Below, 20 films that contain sulfur with their ionisation energy, minimum direct gap and electron affinity, each value calculated at the PBE level in CP2K 2026.2. All calculations use structures relaxed previously with PBEsol.

```
crystal               crystal structure                    film  ionisation energy (eV)  minimum direct gap (eV)  electron affinity (eV)
SiS2(110)                         I-42d                   9.7 Å                     6.7                      2.5                   4.279
AlAuS3(010)                          Cc                  22.5 Å                     6.1                      0.3                   5.820
LiCuS2(100)                        Pnnm                  11.7 Å                     6.0                      1.0                   5.319
NaInS2(11-20)                      R-3m                   3.8 Å                     5.9                      2.6                   3.295
Al2In2S5O(100)                       C2                   4.5 Å                     5.9                      1.1                   5.141
Ag3PS4(100)                      Pmn2_1                   7.5 Å                     5.7                      2.2                   3.598
BaCSNCl(010)                     P2_1/m                  11.4 Å                     5.6                      4.0                   1.650
CsTlP2S6(100)                      Imm2                  10.6 Å                     5.5                      1.6                   3.962
HgS(110)                    zinc blende                  16.6 Å                     5.5                      0.3                   5.190
Cd4HgSe4S(11-20)                    R3m                   6.4 Å                     5.5                      1.4                   4.043
Cd4Te2SeS(010)                       Cm                   6.6 Å                     5.4                      1.6                   3.872
Cd3Hg3TeSe2S3(10-10)               P31m                  19.3 Å                     5.4                      0.5                   4.911
ZnCd2Te2S(11-20)                   P3m1                   8.6 Å                     5.3                      1.6                   3.720
CdPbSeS(11-20)                      R3m                   4.2 Å                     5.2                      1.7                   3.475
Mg2SnS3(010)                       Immm                   5.5 Å                     5.1                      2.5                   2.943
Na3PS3O(001)                          –  14 Å, O at the surface                     4.9                      2.3                   2.522
KHS(010)                         P2_1/m                   7.3 Å                     4.8                      3.0                   1.730
Pb5TeSe2S2(11-20)                  R-3m                   8.6 Å                     4.7                      1.2                   3.526
Pb2SeS(11-20)                      R-3m                   8.5 Å                     4.6                      1.2                   3.407
Y4SeC2S(11-20)                        –   7 Å, S at the surface                     3.2                      0.9                   2.360
```

Crystals with a larger minimum direct gap tend to have a smaller electron affinity, though not without exceptions. The tendency breaks for SiS2(110) and Y4SeC2S(11-20). Although the minimum direct gap of SiS2(110) (2.5 eV) is larger than that of Y4SeC2S(11-20) (0.9 eV), the electron affinity of SiS2(110) (4.279 eV) is larger than that of Y4SeC2S(11-20) (2.360 eV). For the 3 entries that contain mercury, the average electron affinity comes to 4.715 eV, and for the remainder to 3.566 eV.